# Calculated volume per atom, density of states at the Fermi level, lattice parameter c and density for crystals of the NiAs type

Listed here are 8 crystals of the NiAs type together with their volume per atom, density of states at the Fermi level, lattice parameter c and density, each obtained from a PBEsol calculation in the unnamed plane-wave code.

\begin{tabular}{lrrrr}
\hline
crystal & volume per atom (Å³) & DOS at the Fermi level (states/eV per atom) & c (Å) & density (g/cm³) \\
\hline
AlP & 15.9 & 0.172 & 5.76 & 3.029 \\
GeTe & 26.2 & 0.164 & 7.20 & 6.337 \\
GeSn & 23.8 & 0.519 & 6.86 & 6.687 \\
CdTe & 27.3 & 0.252 & 7.03 & 7.296 \\
MoP & 14.1 & 0.436 & 6.40 & 7.456 \\
LuS & 19.1 & 0.631 & 6.79 & 8.996 \\
CoTe & 16.7 & 0.727 & 5.20 & 9.265 \\
LuSe & 21.7 & 0.721 & 7.16 & 9.717 \\
\hline
\end{tabular}

There is a broad tendency for the lattice parameter c to follow the volume per atom, so that a larger volume per atom mostly comes with a larger lattice parameter c. Compare CoTe with MoP. The former has the larger volume per atom, 16.7 Å³ against 14.1 Å³, but its lattice parameter c is smaller, 5.20 Å against 6.40 Å.